### Band gap and electron affinity for films that contain gallium

This table collects calculated band gap and electron affinity for 10 films that contain gallium, obtained with PBEsol as implemented in VASP.

```
crystal          crystal structure                    film  band gap (eV)  electron affinity (eV)
GaAgTeSe(010)                   Cc                  12.9 Å          1.085                     4.2
AlGa3Sb4(11-20)               P3m1                  10.8 Å          0.845                     3.9
AlGa4As5(100)                 Imm2                   6.0 Å          0.178                     4.9
GaInAsN(11-20)                   –  7 Å, As at the surface          0.182                     4.4
GaAlSb2(11-20)                 R3m                  13.0 Å          0.518                     4.1
Ga2AsN(11-20)                 P3m1                   7.2 Å          0.748                     4.2
LaGaO3(100)                      –   8 Å, O at the surface          2.661                     3.4
Sc4GaN5(110)                  C2/m                   8.9 Å          0.802                     2.7
GaP(11-20)                wurtzite                  15.3 Å          1.314                     4.0
GaAs(110)              zinc blende                  18.1 Å          0.761                     4.1
```

At 2.661 eV, the band gap of LaGaO3(100) is the largest in the table, while AlGa4As5(100) has the smallest, 0.178 eV. There is a tendency for the electron affinity to be smaller where the band gap is larger. Compared with Sc4GaN5(110), GaP(11-20) has the larger band gap (1.314 eV against 0.802 eV), but its electron affinity, 4.0 eV, is larger than the 2.7 eV of Sc4GaN5(110). Averaged over the 4 crystals that contain arsenic, the band gap is 0.467 eV, compared with 1.204 eV for the rest.